## Band gap, ionisation energy and electron affinity of sheets that contain aluminium

The table lists band gap, ionisation energy and electron affinity for 6 sheets that contain aluminium, calculated with PBE in GPAW 26.7.0. Structures were relaxed beforehand with PBEsol.

```
crystal     band gap (eV)  ionisation energy (eV)  electron affinity (eV)
Li3AlGa2S6           2.79                    7.00                    4.20
AlIn2Se3             2.00                    5.93                    3.93
Al6Se5S              2.06                    5.92                    3.86
AlGaP2S6             1.46                    5.13                    3.67
MgAl2Se4             1.36                    4.68                    3.32
AlFeP2S6             0.25                    4.42                    4.17
```

In most cases a crystal with a larger band gap also has a higher ionisation energy. The trend does not hold for Al6Se5S and AlIn2Se3. Al6Se5S has the larger band gap, 2.06 eV against 2.00 eV, but its ionisation energy is lower, 5.92 eV against 5.93 eV.